### Results for crystals of space group P-6m2 that contain ruthenium: minimum optical phonon frequency and mean nearest-neighbour distance

For 11 crystals of space group P-6m2 that contain ruthenium, the minimum optical phonon frequency and mean nearest-neighbour distance were calculated with SevenNet-l3i5 using SevenNet 0.13.0. The results are collected in the following table.

```
crystal,min. optical phonon at Γ (cm⁻¹),mean nearest-neighbour distance (Å)
Ni5CuRu,25.14,2.4905
Pd2IrRuGe2,38.11,2.5686
PdRu4Si,-112.78,2.5070
Al2Co3Ru3,41.80,2.5934
Ru6GePb,-71.15,2.6982
Co5CuRu,30.10,2.4948
GaRu6Sn,-26.79,2.7252
Al5CuRu,24.91,2.6314
CoPd2RuGe2,77.58,2.5168
YGaRu3Bi,-48.36,2.7250
Al3Cu3Ru2,-74.15,2.4628
```

In this table, the minimum optical phonon frequency shows no clear dependence on the mean nearest-neighbour distance. At the two ends of the range in minimum optical phonon frequency are PdRu4Si, with -112.78 cm⁻¹, and CoPd2RuGe2, with 77.58 cm⁻¹.

A negative value among the phonon frequencies stands for an imaginary frequency. It follows that the structure is unstable in the form in which it was calculated.